Calculated effective electron mass and minimum direct gap of crystals of two elements

Here 7 crystals of two elements are set side by side by their effective electron mass and minimum direct gap. Every value was computed with rev-vdW-DF2 using VASP.

```
crystal  structure  electron mass (mₑ)  minimum direct gap (eV)
TeI4      I4_1/amd                1.05                      1.4
SF6          Im-3m                0.98                      5.7
TlF         P4/nmm                0.36                      2.9
RuS2          Pa-3                0.35                      0.8
BP           P-6m2                0.33                      0.8
BiBr          C2/m                0.17                      0.6
GaSe        P6_3mc                0.10                      0.7
```

Of all the crystals listed, SF6 has the largest minimum direct gap, namely 5.7 eV, and BiBr the smallest, namely 0.6 eV. There is a general trend linking the two properties. Crystals whose minimum direct gap is larger mostly have an effective electron mass that is larger too. The trend does not always hold. SF6 has a larger minimum direct gap than TeI4 (5.7 eV against 1.4 eV), yet its effective electron mass is smaller: 0.98 mₑ compared with 1.05 mₑ.